Crystals of two elements compared by product of resistivity and mean free path and formation energy

The rows hold 11 crystals of two elements. Their product of resistivity and mean free path and formation energy are calculated values, obtained with PBE in VASP. The mean atomic masses need no calculation. The formulas fix them.

| crystal | resistivity × mean free path (×10⁻¹⁶ Ω m²) | formation energy (eV/atom) | mean atomic mass (u) |
|---|---|---|---|
| CuAu3 (Cu3Au type) | 10.434 | −0.0312 | 163.61 |
| Al4Co (R-3m) | 8.410 | −0.1301 | 33.37 |
| Nb3Au (Fm-3m) | 8.346 | 0.0465 | 118.92 |
| Ca3Ag (Cu3Au type) | 22.462 | −0.0458 | 57.03 |
| TiAl (CsCl type) | 8.433 | −0.2672 | 37.42 |
| FeRh (CsCl type) | 7.669 | −0.0309 | 79.38 |
| InMo3 (Fm-3m) | 10.646 | 0.3890 | 100.67 |
| GaRu (CsCl type) | 5.821 | −0.2694 | 85.40 |
| LiAg (I4_1/amd) | 10.797 | −0.2261 | 57.41 |
| AgIr (P4/nmm) | 12.244 | 0.1887 | 150.05 |
| TiCu (P4/mmm) | 5.427 | −0.0419 | 55.71 |

Ca3Ag has the largest product of resistivity and mean free path in the table, 22.462 ×10⁻¹⁶ Ω m². TiCu has the smallest product of resistivity and mean free path, 5.427 ×10⁻¹⁶ Ω m². Here the product of resistivity and mean free path of a crystal does not help to predict its formation energy.

InMo3 and LiAg match in product of resistivity and mean free path (10.646 ×10⁻¹⁶ Ω m², 10.797 ×10⁻¹⁶ Ω m²) but not in formation energy (0.3890 eV/atom, −0.2261 eV/atom). Of the crystals, 3 contain silver. Their mean product of resistivity and mean free path is 15.168 ×10⁻¹⁶ Ω m², against 8.148 ×10⁻¹⁶ Ω m² for the others.